**Minimum direct gaps across crystals that contain scandium, as calculated**

Using PBE as implemented in SIESTA 5.4.2, we computed the minimum direct gaps of 16 crystals that contain scandium, and the table shows them side by side. The structures themselves come from an earlier relaxation with PBEsol. No calculation is behind the mean atomic mass. The formula of each crystal determines it.

```
crystal     structure  mean atomic mass (u)  minimum direct gap (eV)
Sc3AlN4         P-6m2                    27                      1.7
ScAlGa2O6          R3                    31                      3.8
Sc6GaN7          Immm                    31                      0.5
Y2Sc4O9            R3                    33                      3.8
ScNbO4         P2_1/c                    34                      2.4
ScTi2AgO6       I-42m                    34                      1.8
YScO3            P3m1                    36                      4.1
YSc3Ga2N6        P3m1                    37                      0.9
Sc2AlGaP4        P3m1                    39                      1.5
Sc2InN3          Immm                    41                      1.6
CaLaScO4         I4mm                    41                      2.4
Y2Sc2InN5        I4mm                    45                      0.3
ScInN2         P4/mmm                    47                      0.9
LaScTa2O8          P2                    56                      4.0
MgSc4CdSe8      F-43m                    68                      0.8
ScTaPb2O6       Fm-3m                    74                      2.6
```

Across the table, minimum direct gaps run from 0.3 eV for Y2Sc2InN5 to 4.1 eV for YScO3. No clear link between mean atomic mass and minimum direct gap emerges from these rows.